Below are 6 crystals of four elements with their estimated Vickers hardness, transverse speed of sound, volume per atom and bulk modulus. All values were calculated with PBEsol using VASP.

| crystal | estimated Vickers hardness (GPa) | transverse speed of sound (km/s) | volume per atom (Å³) | bulk modulus (GPa) |
|---|---|---|---|---|
| AlGa2PN2 (P3m1) | 9.56 | 3.757 | 13.67 | 129.20 |
| AlGa3SbAs3 (R3m) | 5.80 | 2.771 | 24.19 | 65.02 |
| B3AsPN (P3m1) | 13.88 | 4.760 | 10.39 | 180.59 |
| GaIn2Sb2As (I-4m2) | 3.80 | 2.116 | 30.43 | 49.31 |
| Al4GaAs3P2 (I-4m2) | 6.46 | 3.482 | 21.84 | 77.29 |
| AlGa2As2P (P3m1) | 6.72 | 3.184 | 21.89 | 74.66 |

The two orders, by transverse speed of sound and by bulk modulus, are the same throughout. Of all entries, B3AsPN has the highest bulk modulus, at 180.59 GPa, and GaIn2Sb2As the lowest, at 49.31 GPa.